Calculated values of minimum direct gap and electron affinity follow for 9 films with (10-10) faces. Method: r2SCAN. Program: VASP. The structures used here were relaxed in advance at the PBE level.

```
crystal            crystal structure              film  minimum direct gap (eV)  electron affinity (eV)
AlGa2In3N6(10-10)               P31m            15.2 Å                    0.992                     4.5
PbS(10-10)                    P6_3mc             7.1 Å                    1.222                     4.0
GaN(10-10)                  wurtzite             8.4 Å                    1.866                     4.0
SiC(10-10)                  wurtzite  10.7 Å, H-capped                    3.452                     2.0
SiGe3(10-10)                  P6_3mc   3.5 Å, H-capped                    1.928                     3.2
C(10-10)                    P6_3/mmc   4.4 Å, H-capped                    3.049                     0.6
MgTe(10-10)                 wurtzite            16.0 Å                    2.977                     3.1
AlN(10-10)                  wurtzite            10.8 Å                    3.205                     2.7
CdSe(10-10)                 wurtzite             7.6 Å                    1.702                     4.3
```

Of the crystals listed, SiC(10-10) has the largest minimum direct gap (3.452 eV). The smallest belongs to AlGa2In3N6(10-10) (0.992 eV). On the whole, the minimum direct gap is smaller where the electron affinity is larger. One exception: SiC(10-10) has a larger electron affinity than C(10-10), 2.0 eV against 0.6 eV, but a larger minimum direct gap, 3.452 eV against 3.049 eV.